Take 6 crystals of space group R3m that contain sulfur. Their densities of states near the Fermi level were worked out with LDA in GPAW 26.7.0, and that is what the table shows. Before any of this, the structures had been relaxed with a different method, PBEsol. Unlike the other columns, the mean atomic mass follows from the formula alone.

| crystal | DOS within 0.2 eV of the Fermi level (states/eV per atom) | mean atomic mass (u) |
|---|---|---|
| HgPbTeS | 0.2 | 141.86 |
| InAgTeS | 0.4 | 95.59 |
| Cu3AsSe3S | 0.6 | 66.82 |
| VAgS2 | 0.5 | 55.73 |
| MnFeSeS | 0.6 | 55.45 |
| NaVS2 | 1.1 | 34.51 |

If you sort by mean atomic mass, the densities of states near the Fermi level tend to drop as you go, so a higher mean atomic mass mostly goes with a lower density of states near the Fermi level. The tendency does not hold for every pair. Cu3AsSe3S has the higher mean atomic mass (66.82 u against 55.73 u for VAgS2), yet its density of states near the Fermi level of 0.6 states/eV per atom is higher than that of VAgS2, at 0.5 states/eV per atom. NaVS2 comes out with the highest density of states near the Fermi level in the table, 1.1 states/eV per atom, while HgPbTeS has the lowest, 0.2 states/eV per atom.